**Computed lattice parameter a and lattice parameter b of crystals of space group Pna2_1 that contain nitrogen**

For 9 crystals of space group Pna2_1 that contain nitrogen I calculated the lattice parameter a and lattice parameter b with MACE-MPA-0, running the calculations in MACE. The results are in the table that follows. The mean atomic mass is given by the formula and does not depend on the calculations.

| crystal | mean atomic mass (u) | a (Å) | b (Å) |
|---|---|---|---|
| MgSiN2 | 20.10 | 5.3348 | 6.4874 |
| GaInN2 | 53.14 | 5.8515 | 6.8050 |
| ScGaN2 | 35.67 | 5.8494 | 6.7560 |
| ScAlN2 | 24.99 | 5.7909 | 6.7154 |
| ZnSiN2 | 30.37 | 5.2848 | 6.3407 |
| MgGeN2 | 31.24 | 5.6005 | 6.6433 |
| BeSiN2 | 16.28 | 5.0060 | 5.7934 |
| MgSnN2 | 42.76 | 5.9758 | 6.9169 |
| InAlN2 | 42.45 | 5.7474 | 6.6819 |

The largest lattice parameter a in the table belongs to MgSnN2, at 5.9758 Å, and the smallest to BeSiN2, at 5.0060 Å. Sorted by lattice parameter b, the crystals stand in exactly the same order as sorted by lattice parameter a, without exception. The 3 crystals that contain silicon have a mean lattice parameter a of 5.2085 Å, the others one of 5.8026 Å. The series MgSiN2 5.3348 Å, MgGeN2 5.6005 Å, MgSnN2 5.9758 Å differs in a single element, taken from successive rows of one group, and the lattice parameter a grows from each member to the next.